# Computed band gap and effective electron mass for crystals that contain tin

Using SIESTA and PBEsol+D3, we obtained the band gap and effective electron mass of 9 crystals that contain tin, listed in the table that follows. The geometries used throughout were relaxed beforehand with r2SCAN, a different method from the one used for the properties. Unlike the calculated values, the mean atomic mass comes from the formula rather than from the calculations.

| crystal | band gap (eV) | mean atomic mass (u) | electron mass (mₑ) |
|---|---|---|---|
| ZnSnO2 (Pmmn) | 0.570 | 54.0 | 0.16 |
| RbSn2Sb3O12 (R-3) | 1.783 | 48.9 | 0.38 |
| MgSnO2 (Pmmn) | 1.749 | 43.8 | 0.50 |
| RbSn2As3O12 (R-3) | 2.519 | 41.1 | 0.42 |
| Ga8GeSnO16 (P-1) | 2.027 | 38.7 | 0.25 |
| SnSiO4 (P2) | 2.119 | 35.1 | 0.46 |
| SiGe2SnO8 (C2/m) | 1.709 | 35.0 | 0.25 |
| RbSn2P3O12 (R-3) | 3.518 | 33.8 | 0.54 |
| RbSn2N3O12 (R-3) | 2.475 | 30.9 | 1.09 |

The band gap is largest for RbSn2P3O12 (3.518 eV) and smallest for ZnSnO2 (0.570 eV). On the whole, the effective electron mass rises with the band gap. RbSn2As3O12 and MgSnO2 run against this pattern. RbSn2As3O12 has the larger band gap (2.519 eV vs. 1.749 eV), and still its effective electron mass, 0.42 mₑ, is smaller than the 0.50 mₑ found for MgSnO2. For RbSn2As3O12 and RbSn2N3O12 the band gap is nearly the same, 2.519 eV and 2.475 eV, whereas the effective electron mass differs clearly: 0.42 mₑ for RbSn2As3O12 and 1.09 mₑ for RbSn2N3O12. The mean band gap is 2.574 eV among the 4 entries that contain rubidium and 1.635 eV among those that do not. Along RbSn2N3O12 2.475 eV, RbSn2P3O12 3.518 eV, RbSn2As3O12 2.519 eV, RbSn2Sb3O12 1.783 eV, in which one element moves down its group, the band gap goes up at some steps and down at others. Compared with measurements, band gaps from PBEsol+D3 are usually on the small side.